### Crystals that contain sulfur: mean nearest-neighbour distance, band gap and maximum zone-centre phonon frequency without LO shift

This section reports mean nearest-neighbour distance, band gap and maximum zone-centre phonon frequency without LO shift of 9 crystals that contain sulfur, computed with LDA in VASP. Mean atomic masses in the table are derived from the formulae, not from the calculations.

<table>
<tr><th>crystal</th><th>mean atomic mass (u)</th><th>mean nearest-neighbour distance (Å)</th><th>band gap (eV)</th><th>max. phonon at Γ, no LO shift (cm⁻¹)</th></tr>
<tr><td>FeS2 (Pnnm)</td><td>39.99</td><td>2.1812</td><td>0.859</td><td>494</td></tr>
<tr><td>NaAg3S2 (Fd-3m)</td><td>68.45</td><td>2.4926</td><td>1.015</td><td>310</td></tr>
<tr><td>Mg2CdHg2S5 (I-4m2)</td><td>72.25</td><td>2.4665</td><td>0.843</td><td>360</td></tr>
<tr><td>ZrHfS4 (P-4m2)</td><td>66.33</td><td>2.5112</td><td>0.585</td><td>381</td></tr>
<tr><td>Cd3SeS2 (P3m1)</td><td>80.05</td><td>2.5161</td><td>0.585</td><td>301</td></tr>
<tr><td>Li2S (antifluorite)</td><td>15.31</td><td>2.4129</td><td>3.119</td><td>400</td></tr>
<tr><td>HfS2 (CdI2 type)</td><td>80.87</td><td>2.5112</td><td>0.599</td><td>335</td></tr>
<tr><td>PbSnS2 (R-3m)</td><td>97.51</td><td>2.8704</td><td>0.000</td><td>232</td></tr>
<tr><td>Sn2SeS (R-3m)</td><td>87.11</td><td>2.8800</td><td>0.000</td><td>185</td></tr>
</table>

There is a tendency for the mean nearest-neighbour distance to be smaller in crystals whose maximum zone-centre phonon frequency without LO shift is higher, with some exceptions. The tendency does not hold for ZrHfS4 compared with NaAg3S2. With a higher maximum zone-centre phonon frequency without LO shift (381 cm⁻¹, against 310 cm⁻¹ for NaAg3S2), ZrHfS4 has a larger mean nearest-neighbour distance, 2.5112 Å against 2.4926 Å. FeS2 has the highest maximum zone-centre phonon frequency without LO shift in this set (494 cm⁻¹). The lowest value is that of Sn2SeS (185 cm⁻¹).

LDA generally gives band gaps below the measured ones.